Computed Poisson's ratio and mean nearest-neighbour distance for a set of crystals of space group Pm-3m that contain oxygen

Calculated values of Poisson's ratio and mean nearest-neighbour distance are given for 8 crystals of space group Pm-3m that contain oxygen. All calculations were carried out in LAMMPS 22 Jul 2025 at the rigid-ion Morse level.

```
crystal  Poisson's ratio  mean nearest-neighbour distance (Å)
Ba3MgO4           0.2741                                2.663
Sr3MgO4           0.2643                                2.501
Sr3ZnO4           0.2629                                2.501
Ca3ZnO4           0.2623                                2.340
BaMg3O4           0.2534                                2.370
SrMg3O4           0.2526                                2.288
Mg3ZnO4           0.2505                                2.111
ZnNi3O4           0.2502                                2.092
```

In general, a higher Poisson's ratio goes with a larger mean nearest-neighbour distance in this table, although the relation does not hold for every pair. An exception to this tendency is Ca3ZnO4: its Poisson's ratio is higher than that of BaMg3O4 (0.2623 against 0.2534), yet its mean nearest-neighbour distance is smaller (2.340 Å against 2.370 Å). When one element is exchanged for the next heavier member of its group, as in Mg3ZnO4 0.2505, Ca3ZnO4 0.2623, Sr3ZnO4 0.2629, the Poisson's ratio rises each time.